This table gives maximum atomic spin moment, density of states near the Fermi level and work function for 11 films that contain nickel. They were computed in SIESTA at the LDA level. Before these calculations, all structures had been relaxed with PBEsol.

```
crystal         crystal structure   film  max. spin moment of an atom (μB)  DOS within 0.2 eV of the Fermi level (states/eV per atom)  work function (eV)
CoNi3(0001)              P6_3/mmc  8.0 Å                             1.712                                                       1.44               5.310
Ni5Pd2(100)                  C2/m  4.0 Å                             0.836                                                       2.16               4.971
MnNi3(111)             Cu3Au type  6.1 Å                             3.488                                                       1.51               4.955
NiPt(11-20)                  R-3m  9.4 Å                             0.891                                                       1.69               4.888
FeCo2Ni(110)               P4/mmm  5.2 Å                             2.891                                                       1.44               4.792
FeNi3(311)             Cu3Au type  4.2 Å                             3.047                                                       1.09               4.739
FeNi(10-10)                  R-3m  4.3 Å                             2.936                                                       1.14               4.712
MnFe3NiPt(110)               P4mm  5.4 Å                             3.724                                                       1.32               4.710
Fe3NiB2(110)                 Fmm2  7.2 Å                             2.655                                                       0.75               4.582
CoNi(11-20)                  R-3m  4.9 Å                             1.842                                                       1.43               4.542
FeCoNi(100)                  I4mm  3.7 Å                             2.958                                                       1.32               4.245
```

A higher density of states near the Fermi level is, as a rule, accompanied by a larger work function. Compare CoNi(11-20) and FeNi3(311): the density of states near the Fermi level is 1.43 states/eV per atom for CoNi(11-20) and 1.09 states/eV per atom for FeNi3(311), while the work function is 4.542 eV and 4.739 eV. So the crystal with the higher density of states near the Fermi level here has the smaller work function. NiPt(11-20) compared with CoNi3(0001) gives a second exception. Its density of states near the Fermi level is higher (1.69 states/eV per atom against 1.44 states/eV per atom), and its work function is nevertheless smaller (4.888 eV against 5.310 eV).